Calculated mean nearest-neighbour distance and maximum zone-centre phonon frequency without LO shift for crystals that contain sulfur

The table lists the mean nearest-neighbour distance and maximum zone-centre phonon frequency without LO shift of 11 crystals that contain sulfur, calculated with optB88-vdW in CP2K. The mean atomic mass is not a result of the calculations. It follows directly from the formula.

```
crystal	mean nearest-neighbour distance (Å)	mean atomic mass (u)	max. phonon at Γ, no LO shift (cm⁻¹)
Bi2S3 (R-3m)	2.83	102.8	253
CdPbS2 (P4/mmm)	2.90	95.9	169
InTlS2 (I4/mcm)	2.75	95.8	318
HfSnSe2S2 (P3m1)	2.66	86.5	314
PtS2 (CdI2 type)	2.42	86.4	330
HfSiS (P4/nmm)	2.61	79.5	335
MoSeS (P-3m1)	2.49	69.0	370
WMoS4 (P-6m2)	2.42	68.0	452
GeSb2S4 (I-4m2)	2.75	63.5	210
GeS2 (Pa-3)	2.51	45.6	247
Al3AsSeS2 (Cm)	2.34	42.7	447
```

WMoS4 has the highest maximum zone-centre phonon frequency without LO shift in the table, 452 cm⁻¹, and CdPbS2 the lowest, 169 cm⁻¹. In most cases, a crystal with a larger mean nearest-neighbour distance has a lower maximum zone-centre phonon frequency without LO shift. Compare InTlS2 with GeS2. The mean nearest-neighbour distance of InTlS2 is larger (2.75 Å against 2.51 Å), while its maximum zone-centre phonon frequency without LO shift is higher (318 cm⁻¹ against 247 cm⁻¹). Grouping the crystals helps here: the 3 that contain selenium have a mean maximum zone-centre phonon frequency without LO shift of 377 cm⁻¹, the rest a mean of 289 cm⁻¹. MoSeS and GeS2 have nearly the same mean nearest-neighbour distance (2.49 Å and 2.51 Å), but clearly different values of maximum zone-centre phonon frequency without LO shift: 370 cm⁻¹ and 247 cm⁻¹.